## Computed formation energy and lattice parameter c for a set of crystals of space group P-62m that contain phosphorus

For 6 crystals of space group P-62m that contain phosphorus, the formation energy and lattice parameter c were calculated with PBE+D3(BJ) in VASP. The results follow.

| crystal | formation energy (eV/atom) | c (Å) |
|---|---|---|
| BaNaP | −0.8274 | 4.645 |
| Al2GaB3P3N3 | −0.3295 | 6.584 |
| AlGa2B3P3N3 | −0.2016 | 6.652 |
| AlB5P6 | 0.1223 | 6.806 |
| ScB5P6 | 0.1996 | 6.175 |
| InB5P6 | 0.2346 | 6.862 |

Where the formation energy is higher, the lattice parameter c is mostly larger too. The trend does not hold for ScB5P6 against AlGa2B3P3N3. Although ScB5P6 has a higher formation energy, 0.1996 eV/atom compared with −0.2016 eV/atom, its lattice parameter c of 6.175 Å is smaller than the 6.652 Å of AlGa2B3P3N3.